Work function and maximum atomic spin moment of films that contain manganese

For each of 7 films that contain manganese, the work function and maximum atomic spin moment were calculated with revPBE, using SIESTA 5.4.2, and are entered in the table. Before these runs the structures were relaxed with a different method, PBEsol.

```
crystal	crystal structure	film	work function (eV)	max. spin moment of an atom (μB)
MnCdTe2(11-20)	P-3m1	6.2 Å	4.63	4.5
MnCoNiPd(110)	Pmm2	8.5 Å	4.44	4.0
MnNi(110)	CsCl type	4.1 Å	4.13	3.9
Mn2ZnAl(110)	P4/mmm	7.7 Å	3.97	3.2
Mn2CoNiP2(010)	P2_1/m	3.4 Å	4.24	3.2
CsMn2P2(101)	I4/mmm	3.6 Å	3.53	3.2
Mn2CrMoAs4(010)	–	12 Å, Mo at the surface	2.93	2.1
```

Range of work function: from 2.93 eV for Mn2CrMoAs4(010) up to 4.63 eV for MnCdTe2(11-20). In crystals whose maximum atomic spin moment is larger, the work function is mostly larger. Against the trend, MnNi(110) has a work function of 4.13 eV, smaller than the 4.24 eV of Mn2CoNiP2(010), even though its maximum atomic spin moment of 3.9 μB is larger than the 3.2 μB of Mn2CoNiP2(010).